I ran 12 crystals of space group C222 through VASP 6.6.1 at the PBE+U level. The table gives their formation energy and volume per atom. The mean atomic mass is not a result of the runs. It comes from the formula.

| crystal | formation energy (eV/atom) | volume per atom (Å³) | mean atomic mass (u) |
|---|---|---|---|
| BaSr2V6O18 | -2.686 | 15.8 | 34 |
| NaTi2NiO6 | -2.579 | 17.9 | 27 |
| Gd3YV4O16 | -3.183 | 14.2 | 43 |
| Er3YV4O16 | -3.215 | 13.5 | 44 |
| Mn7Cr4NiO16 | -2.102 | 11.3 | 32 |
| NdGd3V4O16 | -3.175 | 14.5 | 45 |
| NaCoGe2O6 | -1.840 | 16.5 | 32 |
| LiMnGe2O6 | -2.069 | 15.2 | 30 |
| Zn3Cr8CoO16 | -2.235 | 10.9 | 33 |
| Ba2SrV6O18 | -2.694 | 16.2 | 35 |
| Mn3ZnCr8O16 | -2.315 | 11.2 | 32 |
| Zn3Cr4Fe5O16 | -1.988 | 11.1 | 34 |

NaTi2NiO6 has the largest volume per atom, at 17.9 Å³. Zn3Cr8CoO16 has the smallest, at 10.9 Å³. I see no clear link between mean atomic mass and volume per atom in this table.